Below are the density of states near the Fermi level, change in volume per atom and maximum atomic spin moment of 6 iron-doped crystals that contain oxygen. The calculations used r2SCAN as implemented in the unnamed plane-wave code.

```
crystal	crystal structure	defect	DOS within 0.4 eV of the Fermi level (states/eV per atom)	change in volume (%)	max. spin moment of an atom (μB)
Sr2VO4	I4/mmm	Fe-doped, cell of 35 atoms	0.2	0.75	3.8
MnNi3O4	P2/m	Fe-doped, cell of 32 atoms	0.1	-0.41	4.1
BaRuO3	P6_3/mmc	Fe-doped, cell of 30 atoms	0.3	0.70	3.8
BaRu2O6	P-31m	Fe-doped, cell of 27 atoms	0.1	-0.87	2.2
VO2	Pnma	Fe-doped, cell of 24 atoms	0.5	0.98	3.9
Al2CuO4	spinel	Fe-doped, cell of 28 atoms	0.3	0.69	3.9
```

Crystals with a larger change in volume per atom mostly have a higher density of states near the Fermi level as well. Fe-doped Sr2VO4 and Fe-doped Al2CuO4 go against this tendency. Fe-doped Sr2VO4 has the larger change in volume per atom (0.75 % against 0.69 %), yet its density of states near the Fermi level is lower: 0.2 states/eV per atom against 0.3 states/eV per atom.